Change in volume per atom, distance to the site's neighbours and maximum atomic spin moment of point defects in crystals that contain aluminium from calculation

For 12 point defects in crystals that contain aluminium, the change in volume per atom, distance to the site's neighbours and maximum atomic spin moment were calculated with PBEsol using VASP and are given below.

```
crystal    crystal structure                                           defect  change in volume (%)  mean distance to neighbours (Å)  max. spin moment of an atom (μB)
CeAl2            cubic Laves                       Ga-doped, cell of 24 atoms                  −0.3                             2.78                              0.60
Al3NiPtRh               P4mm                                         16.7% Fe                  −0.6                             2.69                              2.88
AlNi                    P3m1                                         16.7% Fe                   0.4                             2.60                              2.27
Al2CoNi               P4/mmm                                           25% Pt                   3.7                             2.56                              0.56
Al2FeIr              Heusler                                         12.5% Zn                   0.4                             2.54                              0.66
AlCuCl4                P-42c                       Hg-doped, cell of 24 atoms                   4.6                             2.50                              0.18
AlCo               CsCl type                                           25% Ni                   1.3                             2.46                              0.23
Al2CoAg               P4/mmm  25% Ge, −2.4% biaxial strain in the (001) plane                   2.8                             2.42                              0.53
TaNbAl2O8                 Cm                                          12.5% P                   9.1                             2.31                              0.31
ScAl7N8                   Cm                                         7.14% Hg                   3.2                             2.22                              0.18
AlGaInN3                Imm2                       Cd-doped, cell of 30 atoms                   0.2                             2.20                              0.14
LiAlO2                  P3m1                       Mg-doped, cell of 36 atoms                   0.2                             2.04                              0.28
```

- Of the crystals listed, Ga-doped CeAl2 has the largest distance to the site's neighbours (2.78 Å) and Mg-doped LiAlO2 the smallest (2.04 Å).
- The maximum atomic spin moment and the distance to the site's neighbours tend to rise together: a larger maximum atomic spin moment usually comes with a larger distance to the site's neighbours.
- TaNbAl2O8 with 12.5% P does not follow this tendency: its maximum atomic spin moment is larger than that of Hg-doped AlCuCl4 (0.31 μB compared with 0.18 μB), yet its distance to the site's neighbours is smaller (2.31 Å compared with 2.50 Å).
- The mean distance to the site's neighbours is 2.62 Å for the 3 crystals that contain nickel and 2.39 Å for all others.